**Computed density and minimum direct gap, crystals that contain iodine**

This page collects density and minimum direct gap for 6 crystals that contain iodine. All values come from PBE+D3(BJ) calculations in ABINIT.

```
crystal,structure,density (g/cm³),minimum direct gap (eV)
PbI2,CdI2 type,6.109,2.2
PbI2,R-3m,6.054,2.2
CdI2,CdI2 type,5.719,2.6
TeI2,rutile,4.539,0.7
SrPbAsI,Pmm2,4.561,1.1
As2IBrO2,P4mm,5.702,1.2
```

For minimum direct gap, the values run between 0.7 eV for TeI2 and 2.6 eV for CdI2. In most cases, a larger minimum direct gap goes together with a higher density. The tendency does not hold for CdI2 and PbI2 (CdI2 type). With 2.6 eV against 2.2 eV, CdI2 has the larger minimum direct gap, yet its density (5.719 g/cm³) is lower than that of PbI2 (CdI2 type) (6.109 g/cm³).